For 9 crystals that contain germanium, the volume per atom, density and formation energy were computed with CP2K 2026.2 using LDA. The values are collected in the table below.

| crystal | structure | volume per atom (Å³) | density (g/cm³) | formation energy (eV/atom) |
|---|---|---|---|---|
| Ca3GeS | Imma | 27.1 | 2.755 | -1.186 |
| GeSnS2 | Pm | 20.8 | 5.090 | -0.425 |
| GeSb2Se4 | I-4m2 | 25.0 | 5.990 | -0.116 |
| MgSi2GeAs4 | I-4 | 22.6 | 4.165 | -0.022 |
| Si3Ge5 | Pmm2 | 20.9 | 4.447 | 0.016 |
| Si7Ge5 | P3m1 | 20.4 | 3.794 | 0.018 |
| GeSn | zinc blende | 27.3 | 5.829 | 0.044 |
| Si7Ge | R3 | 17.7 | 3.155 | 0.142 |
| Si7GeSn4 | Cm | 23.8 | 4.326 | 0.158 |

The highest formation energy in the table, 0.158 eV/atom, belongs to Si7GeSn4, whereas Ca3GeS has the lowest, -1.186 eV/atom. Ordering the crystals by volume per atom does not bring any clear order into their values of formation energy.